Computed net spin moment per atom, formation energy and volume per atom of crystals of space group Imm2 that contain oxygen

We compute the net spin moment per atom, formation energy and volume per atom of 19 crystals of space group Imm2 that contain oxygen with PBEsol, using VASP, and collect the results in the table.

| crystal | net moment per atom (μB) | formation energy (eV/atom) | volume per atom (Å³) |
|---|---|---|---|
| HfTi2TaO8 | 0.08 | −3.173 | 11.26 |
| RbDyPdO3 | 0.83 | −1.804 | 14.50 |
| CrReW2O12 | 0.03 | −1.864 | 13.44 |
| KCrBiO3 | 0.48 | −1.294 | 14.68 |
| V2SiSnO8 | 0.17 | −2.293 | 9.83 |
| HfTi2NbO8 | 0.05 | −3.133 | 11.21 |
| HfGa2Cu2SnO8 | 0.03 | −1.688 | 11.53 |
| CdCu3Sn2O8 | 0.07 | −1.104 | 12.15 |
| HfIn2Cu2SnO8 | 0.02 | −1.604 | 12.74 |
| HfAl2Cu2SnO8 | 0.03 | −2.087 | 11.02 |
| SrCaRu2O6 | 0.35 | −1.908 | 11.62 |
| HfTi2VO8 | 0.08 | −3.045 | 10.69 |
| HfTi2MoO8 | 0.17 | −2.915 | 11.07 |
| Zn3CuO4 | 0.12 | −1.161 | 11.22 |
| Zn2NiO3 | 0.00 | −1.090 | 11.56 |
| Nb2VSnO8 | 0.20 | −2.381 | 11.51 |
| Zr2TaRuO8 | 0.08 | −2.719 | 11.94 |
| MnZn2O3 | 0.00 | −1.420 | 12.08 |
| SrRu2PbO6 | 0.31 | −1.482 | 12.02 |

We find no clear link between the net spin moment per atom and the formation energy in this set.